# Maximum shift of a host atom and maximum gap near the Fermi level of point defects in crystals that contain caesium

For 11 point defects in crystals that contain caesium we calculated the maximum shift of a host atom and maximum gap near the Fermi level with r2SCAN, using VASP. The results are collected in the table below.

```
crystal,crystal structure,defect,max. shift of a host atom (Å),max. gap near the Fermi level (eV)
CsCdCl3,cubic perovskite,"Cd vacancy, cell of 39 atoms",0.16,3.1
CsCl,rock salt,"Cs vacancy, cell of 31 atoms",0.16,5.5
CsRbPdCl6,F-43m,"Cl vacancy, cell of 35 atoms",0.17,0.8
Cs2BrCl,P4/mmm,"Cs vacancy, cell of 31 atoms",0.24,5.5
CsCaH3,cubic perovskite,"Li interstitial, cell of 41 atoms",0.38,3.6
Cs2PtC2,P-3m1,"Cs vacancy, cell of 29 atoms",0.41,1.4
CsKHCl,P4mm,"H vacancy, cell of 31 atoms",0.67,2.2
CsRbICl,P4mm,"Rb vacancy, cell of 31 atoms",0.75,4.7
CsP2H5O8,P-1,"O vacancy (site 7 of 8), cell of 31 atoms",1.05,6.4
Cs2PtI6,Fm-3m,"Cs interstitial, cell of 37 atoms",1.61,0.8
CsSbP2O8,P-3,"P vacancy, cell of 35 atoms",2.47,1.8
```

Averaged over the 6 crystals that contain chlorine, the maximum shift of a host atom is 0.36 Å, compared with 1.18 Å for the remaining crystals. There is no clear connection here between maximum shift of a host atom and maximum gap near the Fermi level.